# Values of mean nearest-neighbour distance and surface energy across films that contain silicon

Calculations with PET-OMat-S in UPET give the mean nearest-neighbour distance and surface energy of 8 films that contain silicon, collected in the table.

<table>
<tr><th>crystal</th><th>crystal structure</th><th>film</th><th>mean nearest-neighbour distance (Å)</th><th>surface energy (J/m²)</th></tr>
<tr><td>Si3N4(0001)</td><td>P6_3/m</td><td>4.4 Å</td><td>1.67</td><td>2.82</td></tr>
<tr><td>TiWSi4(110)</td><td>F222</td><td>8.1 Å</td><td>2.47</td><td>2.35</td></tr>
<tr><td>ZrTiSi2(010)</td><td>Pmc2_1</td><td>10.4 Å</td><td>2.53</td><td>2.13</td></tr>
<tr><td>TaSi2C3(11-20)</td><td>P3m1</td><td>7.9 Å</td><td>1.88</td><td>2.07</td></tr>
<tr><td>TiSiGe(100)</td><td>Fdd2</td><td>7.3 Å</td><td>2.54</td><td>1.69</td></tr>
<tr><td>WSiGe(010)</td><td>Pmmn</td><td>12.0 Å</td><td>2.61</td><td>1.64</td></tr>
<tr><td>CoNiRuSi6(100)</td><td>Imm2</td><td>3.8 Å</td><td>2.31</td><td>1.39</td></tr>
<tr><td>Si2GeC(11-20)</td><td>P6_3mc</td><td>3.4 Å</td><td>1.94</td><td>0.38</td></tr>
</table>

The surface energy varies without a discernible dependence on the mean nearest-neighbour distance. The mean surface energy is 1.24 J/m² among the 3 crystals that contain germanium and 2.15 J/m² among the others.